For 15 elemental crystals, the table gives the volume per atom and density as calculated with revPBE+D4 in VASP 6.6.1.

```
crystal        volume per atom (Å³)  density (g/cm³)
Pt (bcc)                       15.2            21.27
Re (P6_3/mmc)                  14.6            21.15
Re (hcp)                       14.6            21.14
Mo (bcc)                       15.4            10.35
Sb (hcp)                       25.5             7.93
Sn (bcc)                       26.1             7.55
Ge (Cmmm)                      18.3             6.58
As (R-3m)                      20.3             6.13
Ti (hcp)                       17.3             4.60
C (P6_3/mmc)                    5.6             3.57
P (Cmce)                       15.8             3.25
Al (bcc)                       15.9             2.81
Cl (Cmce)                      27.0             2.18
Be (fcc)                        7.8             1.93
Mg (P6_3/mmc)                  23.1             1.75
```

Across the table, the volume per atom and the density vary without a clear pattern between them. The density follows from two numbers: the mean atomic mass and the volume per atom. Their ratio, in u per Å³, times 1.6605 gives the density in g/cm³. Of all entries, Cl shows the largest volume per atom (27.0 Å³), while C shows the smallest volume per atom (5.6 Å³).